### Table: Poisson's ratios for crystals of space group Pmm2 that contain cobalt

For this entry we calculated the Poisson's ratios of 15 crystals of space group Pmm2 that contain cobalt, using MACE-MPA-0 as implemented in MACE. Keep in mind that the mean atomic mass is fixed by the formula and is not an output of the calculations.

| crystal | mean atomic mass (u) | Poisson's ratio |
|---|---|---|
| Co2AgIr | 104.49 | 0.3165 |
| Ta3Co5Rh2Ru2 | 103.79 | 0.2965 |
| Co6NiPt | 75.92 | 0.3055 |
| TaCo8NiMo2 | 75.25 | 0.2740 |
| MnCoNi5Os | 74.70 | 0.2853 |
| Co7W | 74.55 | 0.3169 |
| Co6NiPd | 64.84 | 0.3045 |
| CoNi2Cu | 59.97 | 0.2990 |
| ZnFeCo2Ni4 | 59.23 | 0.3020 |
| FeCo2Ni4Cu | 59.00 | 0.2901 |
| MnCo7 | 58.43 | 0.2545 |
| Fe3Co5 | 57.78 | 0.3260 |
| CrFeCoNi | 56.37 | 0.2740 |
| Al8Co3NiCu3Pt | 52.32 | 0.3382 |
| Al8Co3Ni2Cu3 | 43.79 | 0.3112 |

The Poisson's ratio ranges from 0.2545 for MnCo7 up to 0.3382 for Al8Co3NiCu3Pt. Do not look for a trend between the mean atomic mass and the Poisson's ratio here, because the table does not show one. MnCo7 and Fe3Co5 have nearly the same mean atomic mass, 58.43 u and 57.78 u, but clearly different values of the Poisson's ratio, 0.2545 and 0.3260.